**Crystals of space group P4/nmm and their calculated band gaps**

For this part of the work we calculated the band gaps of 7 crystals of space group P4/nmm, using HSE06 as implemented in PySCF, and the results are collected in the table below. All calculations start from structures that had previously been relaxed with PBEsol. No calculation stands behind the mean atomic mass, which we obtained from the formula of each crystal.

| crystal | band gap (eV) | mean atomic mass (u) |
|---|---|---|
| BaIn2 | 0.0 | 122.32 |
| CsLiTe | 3.1 | 89.15 |
| RbCaSb | 2.3 | 82.44 |
| KCdAs | 0.9 | 75.48 |
| KCdP | 1.3 | 60.83 |
| KLiSe | 3.5 | 41.67 |
| KLiS | 4.2 | 26.03 |

The band gap ranges from 0.0 eV for BaIn2 up to 4.2 eV for KLiS. As the band gap becomes larger, the mean atomic mass generally becomes lower, though a few crystals may depart from this pattern. Against this trend, CsLiTe combines a larger band gap than KCdAs (3.1 eV versus 0.9 eV) with a mean atomic mass that is higher (89.15 u versus 75.48 u). On average, the band gap is 3.6 eV among the 3 crystals that contain lithium, compared with 1.1 eV among the rest of the table.